Table of ionisation energy, mean nearest-neighbour distance, band gap and electron affinity for films that contain germanium

The table below lists the ionisation energy, mean nearest-neighbour distance, band gap and electron affinity of 10 films that contain germanium, calculated with r2SCAN in the unnamed code.

| crystal | crystal structure | film | ionisation energy (eV) | mean nearest-neighbour distance (Å) | band gap (eV) | electron affinity (eV) |
|---|---|---|---|---|---|---|
| ThGeO4(001) | I4_1/a | 8.6 Å | 7.03 | 1.862 | 4.52 | 2.5 |
| ZrGeO4(100) | C2/m | 5.6 Å | 6.76 | 1.871 | 4.20 | 2.6 |
| LiGeBO4(100) | I-4 | 6.8 Å | 5.91 | 1.594 | 3.13 | 2.8 |
| CaMgGe(110) | half-Heusler | 14.4 Å | 3.72 | 2.851 | 0.92 | 2.8 |
| Ca2Ge3O8(110) | C2/m | 10.3 Å | 6.86 | 1.877 | 3.73 | 3.1 |
| ZrGe2O6(10-11) | – | 12 Å, O at the surface | 7.38 | 1.869 | 3.75 | 3.6 |
| GeSnSb2Te5(010) | Cm | 12.4 Å | 4.63 | 2.808 | 0.66 | 4.0 |
| Sc2GeTe3Se(010) | Imm2 | 14.5 Å | 4.63 | 2.713 | 0.47 | 4.2 |
| ZnGeN2(11-20) | R3m | 9.7 Å | 5.42 | 1.844 | 0.54 | 4.9 |
| GeO2(10-11) | P3_121 | 3.4 Å | 7.21 | 1.846 | 1.36 | 5.9 |

In most cases, the crystal with the larger band gap has the smaller electron affinity. Compare ZrGe2O6(10-11) and CaMgGe(110): ZrGe2O6(10-11) has a larger band gap, 3.75 eV against 0.92 eV, and still its electron affinity of 3.6 eV is larger than the 2.8 eV of CaMgGe(110). At the top of the range in electron affinity sits GeO2(10-11) with 5.9 eV, and at the bottom ThGeO4(001) with 2.5 eV.